**Table of mean nearest-neighbour distance and band gap for crystals that contain zinc**

This entry covers 16 crystals that contain zinc. Their mean nearest-neighbour distance and band gap come from PBEsol calculations run in Quantum ESPRESSO.

```json
[
  {"crystal": "Ba3ZnCd2 (P-3m1)", "mean nearest-neighbour distance (Å)": 3.537, "band gap (eV)": 0.000},
  {"crystal": "CaZnAg (C2/m)", "mean nearest-neighbour distance (Å)": 2.774, "band gap (eV)": 0.000},
  {"crystal": "La2Zn6Sn3 (P-62m)", "mean nearest-neighbour distance (Å)": 2.733, "band gap (eV)": 0.000},
  {"crystal": "Zn3Sb2 (Pn-3m)", "mean nearest-neighbour distance (Å)": 2.698, "band gap (eV)": 0.000},
  {"crystal": "TiZn2Pt (Heusler)", "mean nearest-neighbour distance (Å)": 2.631, "band gap (eV)": 0.000},
  {"crystal": "Zn2Ge3 (C2/m)", "mean nearest-neighbour distance (Å)": 2.604, "band gap (eV)": 0.000},
  {"crystal": "ZnBeHg2Te4 (Pmm2)", "mean nearest-neighbour distance (Å)": 2.588, "band gap (eV)": 0.390},
  {"crystal": "Zn3Hg3Te4Se2 (Cm)", "mean nearest-neighbour distance (Å)": 2.577, "band gap (eV)": 0.000},
  {"crystal": "Zn2TeSe (P3m1)", "mean nearest-neighbour distance (Å)": 2.489, "band gap (eV)": 0.450},
  {"crystal": "ZnPbP2 (P-4m2)", "mean nearest-neighbour distance (Å)": 2.427, "band gap (eV)": 0.000},
  {"crystal": "Zn5CdTe2S4 (Cm)", "mean nearest-neighbour distance (Å)": 2.387, "band gap (eV)": 0.682},
  {"crystal": "ZnGa4CdO8 (F-43m)", "mean nearest-neighbour distance (Å)": 2.003, "band gap (eV)": 2.011},
  {"crystal": "MgZn6O7 (R3m)", "mean nearest-neighbour distance (Å)": 1.969, "band gap (eV)": 0.809},
  {"crystal": "ZnNi2O4 (spinel)", "mean nearest-neighbour distance (Å)": 1.939, "band gap (eV)": 0.000},
  {"crystal": "Mn3Zn2O8 (C2/m)", "mean nearest-neighbour distance (Å)": 1.884, "band gap (eV)": 0.642},
  {"crystal": "Mg3ZnSiSnO8 (R3m)", "mean nearest-neighbour distance (Å)": 1.874, "band gap (eV)": 2.269}
]
```

In general, where the band gap is larger, the mean nearest-neighbour distance is smaller, with some exceptions. It does not hold for ZnBeHg2Te4 and ZnNi2O4. Here the crystal with the larger band gap, ZnBeHg2Te4 (0.390 eV against 0.000 eV), is also the one whose mean nearest-neighbour distance is larger (2.588 Å against 1.939 Å). Looking at the mean nearest-neighbour distance, Mg3ZnSiSnO8 is at the low end of the table with 1.874 Å and Ba3ZnCd2 at the high end with 3.537 Å.